The following table summarizes the lattice parameter a and maximum zone-centre phonon frequency without LO shift calculated for 13 crystals with the half-Heusler structure, where every calculation used PBEsol in GPAW 26.7.0.

\begin{tabular}{lrr}
\hline
crystal & a (Å) & max. phonon at Γ, no LO shift (cm⁻¹) \\
\hline
LiMgHg & 6.31 & 373.8 \\
LiCdP & 6.04 & 303.9 \\
CaAuP & 6.37 & 230.9 \\
MgAgP & 6.04 & 227.8 \\
MgCuSb & 6.16 & 219.4 \\
ZnNiSb & 5.85 & 214.4 \\
MgAuSb & 6.45 & 198.5 \\
ZrRuSb & 6.26 & 187.8 \\
LuZnSn & 6.42 & 180.5 \\
MgInGe & 6.58 & 179.8 \\
LuCdSn & 6.73 & 148.3 \\
LuPtSb & 6.45 & 148.0 \\
LuHgSn & 6.78 & 123.5 \\
\hline
\end{tabular}

Of all entries, LuHgSn shows the largest lattice parameter a, 6.78 Å, and ZnNiSb the smallest, 5.85 Å. The maximum zone-centre phonon frequency without LO shift tends to decrease as the lattice parameter a increases, so that crystals whose lattice parameter a is larger mostly show a lower maximum zone-centre phonon frequency without LO shift. Not all pairs follow the trend. For LiMgHg, the lattice parameter a is larger than for ZnNiSb (6.31 Å against 5.85 Å), while the maximum zone-centre phonon frequency without LO shift of LiMgHg (373.8 cm⁻¹) is higher than that of ZnNiSb (214.4 cm⁻¹). The series LuZnSn 6.42 Å, LuCdSn 6.73 Å, LuHgSn 6.78 Å shows a lattice parameter a that increases with every step down the group of the changing element.